For 19 crystals that contain tin, the density and mean nearest-neighbour distance were calculated with MACE-MPA-0 in MACE 0.3.16 and are given in the table. The mean atomic mass column is derived from the formula, not from the calculations.

| crystal | structure | density (g/cm³) | mean nearest-neighbour distance (Å) | mean atomic mass (u) |
|---|---|---|---|---|
| Ba3Zr2SnO9 | P4/mmm | 6.246 | 2.2826 | 57.1 |
| GeSn2S3 | P-3m1 | 4.804 | 2.8379 | 67.7 |
| BaRuSnPbO6 | I-4 | 7.951 | 2.1754 | 66.0 |
| GeSnO3 | Amm2 | 5.716 | 1.9857 | 47.9 |
| Ba4Ti3SnO12 | R3m | 6.067 | 2.1073 | 50.2 |
| Mg2SiSnN4 | I-42m | 4.199 | 1.8971 | 31.4 |
| Zr3Sn | Pm-3n | 7.437 | 2.8805 | 98.1 |
| MgSnPb | Fmmm | 7.211 | 3.1124 | 116.7 |
| Ba3Sn2Te7 | I4/mmm | 5.543 | 3.0769 | 128.6 |
| InAu6Sn | P4/mmm | 15.213 | 2.9958 | 176.9 |
| SiSn | Amm2 | 4.430 | 2.5636 | 73.4 |
| CaSnSe2 | R-3m | 4.715 | 3.0137 | 79.2 |
| Ca3Ti2SnO9 | Cmmm | 4.299 | 2.0716 | 31.9 |
| SnS | Cmcm | 4.893 | 2.5968 | 75.4 |
| Zn3Ag3GeSn | Pm | 8.118 | 2.7783 | 88.9 |
| BeSnP2 | I-42d | 3.935 | 2.2779 | 47.4 |
| BaSr3Zr2Sn2O12 | I4mm | 5.790 | 2.2330 | 50.6 |
| CuAuPdSn | Pmm2 | 11.961 | 2.7812 | 121.4 |
| MnSnPN | P3m1 | 5.408 | 2.0645 | 54.7 |

As a tendency, the mean atomic mass increases with the mean nearest-neighbour distance. An exception appears when CaSnSe2 is compared with CuAuPdSn. With a mean nearest-neighbour distance of 3.0137 Å against 2.7812 Å, CaSnSe2 has the larger mean nearest-neighbour distance, while its mean atomic mass (79.2 u) is lower than that of CuAuPdSn (121.4 u). Of all entries, MgSnPb has the largest mean nearest-neighbour distance (3.1124 Å) and Mg2SiSnN4 the smallest mean nearest-neighbour distance (1.8971 Å).